The table below lists the minimum direct gap, ionisation energy and electron affinity of 16 films with (010) faces, calculated at the LDA level with VASP. The crystal structures were relaxed beforehand with PBE.

| crystal | crystal structure | film | minimum direct gap (eV) | ionisation energy (eV) | electron affinity (eV) |
|---|---|---|---|---|---|
| ScInS3(010) | Cm | 7.6 Å | 1.37 | 6.582 | 5.21 |
| NbVO5(010) | Cm | 7.5 Å | 2.00 | 7.356 | 5.43 |
| Ge5Te4S(010) | Cm | 8.3 Å | 0.86 | 5.060 | 4.30 |
| InAlN2(010) | Pmc2_1 | 11.6 Å | 1.04 | 5.442 | 4.57 |
| Cd4SeS3(010) | Cm | 4.2 Å | 2.18 | 6.322 | 4.14 |
| MgSiN2(010) | Pna2_1 | 16.2 Å | 3.18 | 5.773 | 2.80 |
| SiGeO4(010) | Cmmm | 12.4 Å | 2.05 | 8.132 | 6.10 |
| GeSnS2(010) | Cm | 7.9 Å | 1.17 | 4.997 | 4.02 |
| SiO2(010) | Cc | 13.2 Å | 1.51 | 6.885 | 5.38 |
| ZrHfO4(010) | Cmmm | 10.4 Å | 2.79 | 7.291 | 4.67 |
| Si4GeSn(010) | Imm2 | 6.1 Å, H-capped | 1.00 | 4.727 | 3.72 |
| Cu2GeS3(010) | Cc | 11.3 Å | 0.35 | 5.298 | 4.95 |
| TiO2(010) | Pnma | 5.7 Å | 3.31 | 8.128 | 4.85 |
| MgSn2O3(010) | P2_1/m | 4.0 Å | 2.35 | 5.101 | 2.75 |
| ZrO2(010) | P2_1/c | 10.5 Å | 2.12 | 3.980 | 1.86 |
| KYC4(010) | C2/m | 3.9 Å | 3.01 | 6.157 | 3.18 |

The data suggest that the electron affinity is generally larger for crystals with a higher ionisation energy. Cd4SeS3(010) and Cu2GeS3(010) are an exception: the ionisation energy of Cd4SeS3(010) is higher (6.322 eV against 5.298 eV), but its electron affinity of 4.14 eV is smaller than that of Cu2GeS3(010) (4.95 eV). MgSiN2(010) and Ge5Te4S(010) should be flagged as well. In spite of the higher ionisation energy of MgSiN2(010) (5.773 eV, compared with 5.060 eV for Ge5Te4S(010)), the electron affinity of MgSiN2(010) is smaller, at 2.80 eV against 4.30 eV. The highest ionisation energy belongs to SiGeO4(010) (8.132 eV) and the lowest to ZrO2(010) (3.980 eV). For the 3 entries that contain tin, the mean ionisation energy is 4.942 eV. The remaining entries have a mean of 6.339 eV.